For 13 crystals of space group R-3c, the table shows the band gap on the k-point mesh and volume per atom. These were obtained from PBE+U calculations in VASP. Gaps under 0.1 eV are given as zero. The mean atomic mass is not a result of the calculations. It follows from the formula.

| crystal | gap on the k-point mesh (eV) | mean atomic mass (u) | volume per atom (Å³) |
|---|---|---|---|
| Ba3FeRuO6 | 0.0 | 60.45 | 15.7 |
| Ba3VPtO6 | 1.3 | 68.55 | 15.9 |
| Ca3VPtO6 | 1.3 | 42.02 | 12.7 |
| LaNiO3 | 0.0 | 49.12 | 11.7 |
| EuZn3Al7 | 0.0 | 48.82 | 18.4 |
| SrHfNi2O6 | 0.0 | 47.95 | 14.1 |
| Sr3VCoO6 | 1.2 | 42.61 | 13.8 |
| Mg3FeIrO6 | 1.6 | 37.91 | 10.7 |
| Ca3GaFeO6 | 2.6 | 31.07 | 12.1 |
| BaMn3O4 | 0.4 | 45.77 | 14.9 |
| Ca3MnNiO6 | 2.4 | 29.99 | 11.8 |
| Ba3MnCoO6 | 0.0 | 56.53 | 14.9 |
| Sr3MnPtO6 | 2.3 | 55.35 | 14.3 |

Of all crystals in the table, EuZn3Al7 has the largest volume per atom, at 18.4 Å³. The smallest volume per atom belongs to Mg3FeIrO6, at 10.7 Å³. The volume per atom and the mean atomic mass tend to rise together. Where the volume per atom is larger, the mean atomic mass is mostly higher too. Sr3VCoO6 and LaNiO3 go against this tendency. The volume per atom of Sr3VCoO6 is larger, 13.8 Å³ against 11.7 Å³. Yet its mean atomic mass is lower, 42.61 u against 49.12 u.